## Crystals that contain molybdenum, calculated elastic constant C12, maximum zone-centre phonon frequency without LO shift, Fermi velocity and Young's modulus

For 13 crystals that contain molybdenum, elastic constant C12, maximum zone-centre phonon frequency without LO shift, Fermi velocity and Young's modulus were calculated with HSE06 using the unnamed plane-wave code and are tabulated below.

| crystal | structure | C12 (GPa) | max. phonon at Γ, no LO shift (cm⁻¹) | mean Fermi velocity (×10⁵ m/s) | Young's modulus (GPa) |
|---|---|---|---|---|---|
| RuMoGe | P-6m2 | 291.9 | 296.17 | 6.704 | 272.1 |
| NbWMo2 | P4/mmm | 235.1 | 279.77 | 7.936 | 319.4 |
| WMoN2 | P3m1 | 190.7 | 756.67 | 4.087 | 234.3 |
| TaW2Mo | Heusler | 179.3 | 230.50 | 9.478 | 324.3 |
| VMo | CsCl type | 169.2 | 307.46 | 7.980 | 124.7 |
| NbVMo2 | F-43m | 165.0 | 291.09 | 7.014 | 129.4 |
| NbWMo2 | F-43m | 161.0 | 257.65 | 9.282 | 309.1 |
| NbMo3 | Fm-3m | 151.4 | 259.50 | 8.572 | 301.1 |
| InMo3 | P4/mmm | 148.8 | 290.71 | 4.223 | 228.7 |
| Cu2Mo | P6/mmm | 132.9 | 254.65 | 3.864 | 220.8 |
| AlCu2Mo | P4/mmm | 111.8 | 301.74 | 8.189 | 221.5 |
| Ti2AlMo | P4/mmm | 109.8 | 321.38 | 4.873 | 158.4 |
| Pt2WMo | P4/mmm | 58.3 | 227.05 | 5.423 | 422.5 |

On the whole, the maximum zone-centre phonon frequency without LO shift is lower where the Young's modulus is higher. Compared with NbVMo2, WMoN2 has the higher Young's modulus (234.3 GPa against 129.4 GPa), yet its maximum zone-centre phonon frequency without LO shift of 756.67 cm⁻¹ is higher than the 291.09 cm⁻¹ of NbVMo2. WMoN2 has the highest maximum zone-centre phonon frequency without LO shift (756.67 cm⁻¹), Pt2WMo the lowest maximum zone-centre phonon frequency without LO shift (227.05 cm⁻¹).